### Crystals that contain zinc: calculated volume per atom and density

This table gives the volume per atom and density for 17 crystals that contain zinc. The values come from calculations with PET-MAD-S 1.6, done in UPET.

| crystal | structure | volume per atom (Å³) | density (g/cm³) |
|---|---|---|---|
| Sc3Zn2AlO8 | R-3m | 11.24 | 4.4 |
| SrZnO2 | Pnma | 13.73 | 5.6 |
| TiZn2Pd | Heusler | 14.30 | 8.3 |
| Zn5TeS4 | R-3m | 17.54 | 5.5 |
| NaZn2Ga2 | I4/mmm | 18.47 | 5.3 |
| ZnSe | rock salt | 18.77 | 6.4 |
| ZnCdSe2 | R-3m | 20.81 | 6.7 |
| BaZnSeO | Pm | 22.38 | 5.5 |
| MgZnSeS | P3m1 | 22.79 | 3.7 |
| ZnAg2SnS4 | I-42m | 22.95 | 4.8 |
| Zn2Cd2HgS5 | Cm | 22.98 | 5.2 |
| BaZnGaPt | R3m | 24.48 | 7.9 |
| Zn2Cd3TeSe4 | Cm | 27.40 | 5.5 |
| ZnHg3Te4 | Cmmm | 27.54 | 8.9 |
| ZnTe | P6_3mc | 28.52 | 5.6 |
| MgZnCdTe3 | Imm2 | 32.34 | 5.0 |
| Zn2Pb4Te5Se | Pm | 33.61 | 6.9 |

The density ranges from 3.7 g/cm³ for MgZnSeS to 8.9 g/cm³ for ZnHg3Te4. The data give no clear trend between the density and the volume per atom. The relation used here is simple. Density equals mean atomic mass over volume per atom. For u and Å³, a factor of 1.6605 converts the result to g/cm³. If only the 4 crystals that contain sulfur are counted, the mean density is 4.8 g/cm³. The other crystals give a mean of 6.3 g/cm³. SrZnO2 and Zn2Cd3TeSe4 are close in density (5.6 g/cm³, 5.5 g/cm³). They differ clearly in volume per atom (13.73 Å³, 27.40 Å³).

Whether each crystal can be made is not settled by such calculations. Some of them exist only on paper.